Calculated distance to the site's neighbours and change in volume per atom of point defects in crystals that contain germanium

Calculated values of distance to the site's neighbours and change in volume per atom are given below for 11 point defects in crystals that contain germanium. All calculations used PET-OMat-S and were run in UPET.

```
crystal,crystal structure,defect,mean distance to neighbours (Å),change in volume (%)
CoNiSi3Ge,R3m,"Pt-doped, cell of 24 atoms",2.487,2.733
GePb,zinc blende,25% Bi,2.849,2.209
Co4Si3Ge,R3,"Sn-doped, cell of 32 atoms",2.661,2.067
Ti4Si3Ge,P2/m,25% Ta,2.826,1.887
CaTiGeO5,C2/c,"Ta-doped, cell of 32 atoms",2.001,1.066
CrCuGe2O6,R3,"Co-doped, cell of 40 atoms",2.137,0.056
CdGeP2,R3m,"Al-doped, cell of 28 atoms",2.455,-0.805
Si3Ge2Sn2C3,P3m1,"As-doped, cell of 30 atoms",2.067,-1.265
GeO2,P3_221,16.7% N,1.854,-1.314
Mg2GeO4,spinel,"B-doped, cell of 56 atoms",1.557,-1.877
Si4Ge,R-3m,"B-doped, cell of 30 atoms",2.093,-2.785
```

- Crystals whose distance to the site's neighbours is larger mostly show a larger change in volume per atom as well.
- Ti4Si3Ge with 25% Ta and Pt-doped CoNiSi3Ge are an exception: the distance to the site's neighbours of Ti4Si3Ge with 25% Ta is larger (2.826 Å against 2.487 Å), but its change in volume per atom of 1.887 % is smaller than that of Pt-doped CoNiSi3Ge (2.733 %).
- A similar distance to the site's neighbours does not guarantee a similar change in volume per atom. Pt-doped CoNiSi3Ge (2.487 Å) and Al-doped CdGeP2 (2.455 Å) have changes in volume per atom of 2.733 % and −0.805 % respectively.